Using HSEsol calculations run in VASP, the band gap and ionisation energy were determined for 15 sheets that contain tin. The results are shown below. The crystal structures used here had been relaxed beforehand with PBEsol.

| crystal | band gap (eV) | ionisation energy (eV) |
|---|---|---|
| ZrHfSnSe6 | 0.703 | 6.3 |
| Hf3SnS8 | 0.839 | 7.1 |
| Hf4TiSnS12 | 1.258 | 6.9 |
| ZrPtSnSe6 | 1.360 | 6.2 |
| Zr2TiSnS8 | 1.421 | 6.9 |
| ZrHfTiSnS8 | 1.449 | 6.9 |
| ZrHf4SnS12 | 1.511 | 7.0 |
| PtSnSe4 | 1.522 | 6.1 |
| ZrHfSnS6 | 1.819 | 7.1 |
| Hf2SnS6 | 1.825 | 7.2 |
| SnPHSe3 | 2.001 | 5.8 |
| Hf4PtSnS12 | 2.101 | 6.9 |
| Pt3SnS8 | 2.275 | 6.9 |
| SnO | 3.288 | 6.1 |
| SnO2 | 4.296 | 9.7 |

Comparing the band gap with the ionisation energy across the table reveals no clear trend.